Comparing density of states near the Fermi level, formation energy and density across crystals of space group P-6m2

Below, the table shows the density of states near the Fermi level, formation energy and density of 14 crystals of space group P-6m2, as we calculate them with vdW-DF-cx in SIESTA.

\begin{tabular}{lrrr}
\hline
crystal & DOS within 0.2 eV of the Fermi level (states/eV per atom) & formation energy (eV/atom) & density (g/cm³) \\
\hline
WSnSe4 & 0.333 & -0.2294 & 7.549 \\
MgCuO2 & 0.457 & -1.7145 & 4.474 \\
ReMoSe4 & 0.584 & -0.3843 & 8.291 \\
Sc2AlSb3 & 0.294 & -0.5524 & 5.327 \\
VInP2Cl2 & 0.732 & -0.5501 & 3.808 \\
WMoI2N2 & 0.418 & 0.1184 & 9.604 \\
WSnTe4 & 0.425 & 0.0378 & 8.153 \\
TaNbN2 & 0.192 & -1.5257 & 11.851 \\
WMoN2F2 & 1.224 & -0.5555 & 8.050 \\
LiMg7 & 0.383 & -0.0166 & 1.637 \\
Mg7Al & 0.410 & 0.0099 & 1.857 \\
Sc2AlP3 & 0.184 & -1.0452 & 3.200 \\
BSbN2 & 0.418 & 1.2702 & 5.425 \\
Sc2AlBi3 & 0.327 & -0.3302 & 7.573 \\
\hline
\end{tabular}

We find no clear connection between the density and the density of states near the Fermi level of these crystals. WSnTe4 and WMoN2F2 have nearly the same density (8.153 g/cm³ and 8.050 g/cm³), but their densities of states near the Fermi level differ clearly (0.425 states/eV per atom and 1.224 states/eV per atom).